### Overview of shear modulus and maximum zone-centre phonon frequency without LO shift for crystals of space group Pmc2_1

You'll find 7 crystals of space group Pmc2_1 listed below together with their shear modulus and maximum zone-centre phonon frequency without LO shift, each calculated with PET-OMAD-S using UPET 0.3.1.

| crystal | shear modulus (GPa) | max. phonon at Γ, no LO shift (cm⁻¹) |
|---|---|---|
| ZnCuS2 | 19 | 330.1 |
| WSnO5 | 29 | 1011.7 |
| PdPtGe2 | 51 | 241.1 |
| ZrVSi2 | 92 | 464.8 |
| ZrNbSi2 | 97 | 419.1 |
| ZrTaSi2 | 98 | 429.6 |
| Hf2SiC | 103 | 460.4 |

Comparing shear modulus with maximum zone-centre phonon frequency without LO shift across these crystals, I find no recognisable pattern. The maximum zone-centre phonon frequency without LO shift is highest for WSnO5, at 1011.7 cm⁻¹, and lowest for PdPtGe2, at 241.1 cm⁻¹.